### The maximum zone-centre phonon frequency without LO shift and mean nearest-neighbour distance of crystals of four elements

We calculate the maximum zone-centre phonon frequency without LO shift and mean nearest-neighbour distance of 11 crystals of four elements with PBE in the unnamed plane-wave code, and the following table reports the results.

| crystal | max. phonon at Γ, no LO shift (cm⁻¹) | mean nearest-neighbour distance (Å) |
|---|---|---|
| HfTi2VO8 (Pmmm) | 818 | 1.9711 |
| Li2ZrTeO6 (R3) | 761 | 1.9725 |
| VSnPbC (Pmm2) | 620 | 2.2530 |
| AlAgSeS (R3m) | 509 | 2.3394 |
| CoCuSbP (P3m1) | 288 | 2.3773 |
| RbKCd2O3 (R-3m) | 657 | 2.4283 |
| GaIn4As2P3 (I-4m2) | 315 | 2.5621 |
| TaNb3Sb2As2 (Cm) | 261 | 2.6709 |
| In6Sb3As2P (P31m) | 282 | 2.6931 |
| Cs4NbBiCl12 (R-3m) | 345 | 2.7724 |
| Cs4NbBiBr12 (R-3m) | 247 | 2.9346 |

The maximum zone-centre phonon frequency without LO shift and the mean nearest-neighbour distance largely run against each other: where the maximum zone-centre phonon frequency without LO shift is higher, the mean nearest-neighbour distance is usually smaller. RbKCd2O3 and AlAgSeS depart from the trend. With a maximum zone-centre phonon frequency without LO shift of 657 cm⁻¹, RbKCd2O3 exceeds AlAgSeS (509 cm⁻¹), yet the mean nearest-neighbour distance of RbKCd2O3, 2.4283 Å, is larger than that of AlAgSeS, 2.3394 Å.